### Gap between filled and empty levels and defect formation energy across a set of point defects in crystals that contain nitrogen

Each row of the table is one of 10 point defects in crystals that contain nitrogen, and the columns give the gap between filled and empty levels and defect formation energy. These numbers were not measured but calculated, with r2SCAN in GPAW 26.7.0.

\begin{tabular}{lrrrr}
\hline
crystal & crystal structure & defect & gap between filled and empty levels (eV) & defect formation energy (eV) \\
\hline
Si5GeN8 & Pm & Si vacancy (site 2 of 5), cell of 27 atoms & 0.000 & 11.9 \\
Y3ScIn2N6 & Pmmm & N interstitial, cell of 25 atoms & 0.000 & 1.5 \\
AlB4Sb4N & R3m & Al-on-B antisite (site 3 of 4), cell of 30 atoms & 0.000 & 1.1 \\
InN & zinc blende & In vacancy, cell of 31 atoms & 0.000 & 6.3 \\
B2PN & P3m1 & P vacancy, cell of 35 atoms & 1.109 & 2.7 \\
Ge5SnN8 & Pm & Sn interstitial, cell of 29 atoms & 1.193 & 3.6 \\
Ge3N4 & P31c & O interstitial, cell of 29 atoms & 2.273 & 1.2 \\
H4NF & P6\_3mc & H vacancy (site 2 of 2), cell of 35 atoms & 2.576 & 3.1 \\
Ge2SiN4 & I-42d & Ge-on-Si antisite, cell of 28 atoms & 3.114 & 2.6 \\
Si2GeN4 & P2\_1/m & Ge-on-Si antisite (site 1 of 2), cell of 28 atoms & 4.291 & 2.7 \\
\hline
\end{tabular}

Sorting the crystals by defect formation energy does not bring any order into the gap between filled and empty levels. In this table, the two properties are not clearly related. For these defects, which are all neutral, the energies are based on exchanging atoms with the pure elements.